Calculations with PET-MAD-S 1.6+D3(BJ) in UPET give the lattice parameter c, transverse speed of sound, Poisson's ratio and elastic constant C33 shown here. The set holds 8 crystals of space group I-42d.

```
crystal    c (Å)  transverse speed of sound (km/s)  Poisson's ratio  C33 (GPa)
SiSe2     9.2392                              2.18            0.228       49.1
AgInTe2  12.6710                              1.31            0.389       49.1
SrSiAs2   7.9893                              2.19            0.322       49.6
GaAgSe2  10.8689                              1.68            0.368       61.5
LiGaS2   10.2739                              2.83            0.289       68.2
CdGeAs2  11.2095                              2.30            0.299       80.3
CdSiAs2  10.8910                              2.59            0.281       85.2
GaCuSe2  11.0256                              2.22            0.318       88.4
```

Compare AgInTe2 with SrSiAs2. Their elastic constant C33 values, 49.1 GPa and 49.6 GPa, nearly match. Their transverse speed of sound values, 1.31 km/s and 2.19 km/s, clearly do not. Elastic constant C33 and transverse speed of sound tend to move together. Where the elastic constant C33 is higher, the transverse speed of sound is mostly higher. One exception is GaCuSe2 compared with LiGaS2. The elastic constant C33 of GaCuSe2 is higher (88.4 GPa against 68.2 GPa). Its transverse speed of sound, 2.22 km/s, is still lower than the 2.83 km/s of LiGaS2.